## Maximum atomic spin moment, density of states near the Fermi level and degree of spin polarisation near the Fermi level calculated for crystals that contain copper

The maximum atomic spin moment, density of states near the Fermi level and degree of spin polarisation near the Fermi level of 12 crystals that contain copper, calculated at the LDA level with GPAW 26.7.0, are listed in the table. All calculations were carried out on structures previously relaxed with PBE. Mean atomic masses were obtained from the formulae rather than from the calculations.

\begin{tabular}{lrrrrr}
\hline
crystal & structure & max. spin moment of an atom (μB) & DOS within 0.2 eV of the Fermi level (states/eV per atom) & degree of spin polarisation (\%) & mean atomic mass (u) \\
\hline
MnCu2SnS4 & I-42m & 3.96 & 0.165 & 21 & 53.6 \\
Co9Cu & Amm2 & 1.59 & 0.823 & 59 & 59.4 \\
Co7Cu & P4/mmm & 1.65 & 1.173 & 71 & 59.5 \\
Co5Cu & P-6m2 & 1.58 & 0.847 & 58 & 59.7 \\
CoCu & WC type & 1.56 & 1.154 & 69 & 61.2 \\
FeCu3 & P4/mmm & 2.43 & 0.635 & 49 & 61.6 \\
AlInCoCu & P4mm & 0.35 & 0.511 & 5 & 66.1 \\
Al2Cu3Ru3 & R-3m & 0.84 & 0.944 & 16 & 68.5 \\
CoCuSe2 & P3m1 & 0.82 & 0.969 & 15 & 70.1 \\
Mn2FeCuSb2 & R3m & 3.53 & 0.459 & 99 & 78.8 \\
CuRh2 & I4/mcm & 0.61 & 1.764 & 5 & 89.8 \\
Fe2CuAuBi2 & P-4m2 & 2.43 & 1.052 & 60 & 131.7 \\
\hline
\end{tabular}

The maximum atomic spin moments range from 0.35 μB for AlInCoCu to 3.96 μB for MnCu2SnS4. Crystals with a higher degree of spin polarisation near the Fermi level tend to show a larger maximum atomic spin moment as well. One counterexample is found in CoCu, whose degree of spin polarisation near the Fermi level is higher than that of MnCu2SnS4 (69 % against 21 %) while its maximum atomic spin moment is smaller (1.56 μB against 3.96 μB). The 3 crystals that contain iron show a mean maximum atomic spin moment of 2.80 μB, compared with 1.44 μB for the remaining ones.